This table collects calculated minimum direct gaps for 8 crystals of space group R3m. The calculations used PBEsol and were carried out in FLEUR. All structures had previously been relaxed with rev-vdW-DF2. The column for mean atomic mass is derived from the formula of each crystal and involves no calculation.

| crystal | mean atomic mass (u) | minimum direct gap (eV) |
|---|---|---|
| SiC | 20.0 | 1.714 |
| WSe2 | 113.9 | 1.615 |
| MoSe2 | 84.6 | 1.500 |
| GeSb2Te2S2 | 90.8 | 0.736 |
| GeBi2Te4 | 143.0 | 0.370 |
| GeSnTeSe | 99.5 | 0.327 |
| GeBi2Te3Se | 136.1 | 0.309 |
| SnBiSbTe4 | 137.1 | 0.202 |

The largest and smallest values of minimum direct gap are found for SiC (1.714 eV) and SnBiSbTe4 (0.202 eV) respectively. Crystals with a higher mean atomic mass tend to have a smaller minimum direct gap, though not without exception. Compare WSe2 and GeSb2Te2S2: the mean atomic mass is 113.9 u for WSe2 and 90.8 u for GeSb2Te2S2, so WSe2 has the higher mean atomic mass. Its minimum direct gap is nevertheless larger, at 1.615 eV against 0.736 eV. The 5 crystals that contain tellurium have a mean minimum direct gap of 0.389 eV, against 1.610 eV for the others. Whether each of these crystals can actually be made is not shown by such calculations, and some exist only on paper.